## Crystals of space group P3m1: minimum direct gaps

The rows hold 17 crystals of space group P3m1. Their minimum direct gaps are calculated values, obtained with LDA (VWN) in FLEUR. Before these calculations, each structure was relaxed with PBE+D3(BJ). The mean atomic masses need no calculation. The formulas fix them.

| crystal | minimum direct gap (eV) | mean atomic mass (u) |
|---|---|---|
| Be2SbI | 0.189 | 66.67 |
| SnNCl | 0.672 | 56.06 |
| W3MoSe6S2 | 0.688 | 98.78 |
| MoTeSe | 0.736 | 100.84 |
| TiAsCl | 0.819 | 52.75 |
| ZrPbN2 | 0.904 | 81.61 |
| WMoTeSe3 | 0.985 | 107.38 |
| W2TeS3 | 1.087 | 98.58 |
| TiPBr | 1.138 | 52.91 |
| W4TeSe7 | 1.187 | 117.98 |
| Hf3SeS5 | 1.194 | 86.08 |
| W2TeSe3 | 1.203 | 122.03 |
| Mo2TeSe2S | 1.354 | 84.92 |
| W2SeS3 | 1.442 | 90.47 |
| Be2AsI | 1.906 | 54.96 |
| CdPbI4 | 2.010 | 137.87 |
| Be2PI | 2.702 | 43.97 |

No clear link between minimum direct gap and mean atomic mass appears here. Going down a group gives Be2PI 2.702 eV, Be2AsI 1.906 eV, Be2SbI 0.189 eV. The minimum direct gap goes down every time. Averaged over the 4 crystals that contain iodine, the minimum direct gap is 1.702 eV. Over all other crystals it is 1.031 eV. The minimum direct gap of Be2PI is the largest here, at 2.702 eV. That of Be2SbI is the smallest, at 0.189 eV.